### Formation energy, product of resistivity and mean free path and density of states near the Fermi level of crystals of two elements

This table holds calculated values for 16 crystals of two elements. It gives their formation energy, product of resistivity and mean free path and density of states near the Fermi level. PBEsol in VASP 6.6.1 was used.

\begin{tabular}{lrrr}
\hline
crystal & formation energy (eV/atom) & resistivity × mean free path (×10⁻¹⁶ Ω m²) & DOS within 0.2 eV of the Fermi level (states/eV per atom) \\
\hline
Na2F (CdI2 type) & -1.71 & 28.230 & 0.16 \\
YP (rock salt) & -1.68 & 55.270 & 0.11 \\
LuI2 (fluorite) & -1.03 & 17.028 & 0.77 \\
TiSi (rock salt) & -0.49 & 35.028 & 0.30 \\
TaRh (P4/nmm) & -0.40 & 7.880 & 0.83 \\
Al4Pt (I4/mmm) & -0.38 & 9.381 & 0.38 \\
BaAl4 (I4/mmm) & -0.24 & 25.159 & 0.27 \\
NbMo3 (P2/m) & -0.08 & 7.556 & 0.50 \\
Cu3Pt (P-6m2) & -0.05 & 7.891 & 0.35 \\
PtRh3 (I4/mmm) & -0.02 & 3.527 & 1.46 \\
W2Mo3 (I4/mmm) & -0.01 & 6.872 & 0.55 \\
TaNb (P4/nmm) & -0.01 & 4.453 & 1.33 \\
AgSn3 (P-6m2) & 0.02 & 9.577 & 0.45 \\
CuSn3 (P4/mmm) & 0.06 & 7.705 & 0.43 \\
PtRu (WC type) & 0.12 & 5.075 & 1.35 \\
CuW (Pmma) & 0.36 & 8.317 & 0.61 \\
\hline
\end{tabular}

The product of resistivity and mean free path and the density of states near the Fermi level tend to move in opposite directions. A larger product of resistivity and mean free path mostly goes with a lower density of states near the Fermi level. LuI2 is an exception. Its product of resistivity and mean free path is larger than that of CuSn3 (17.028 ×10⁻¹⁶ Ω m² against 7.705 ×10⁻¹⁶ Ω m²). But its density of states near the Fermi level is higher: 0.77 states/eV per atom against 0.43 states/eV per atom. Compare also TaRh with W2Mo3. TaRh has the larger product of resistivity and mean free path of the two (7.880 ×10⁻¹⁶ Ω m² and 6.872 ×10⁻¹⁶ Ω m²). Even so, the density of states near the Fermi level of TaRh is higher: 0.83 states/eV per atom, against 0.55 states/eV per atom for W2Mo3.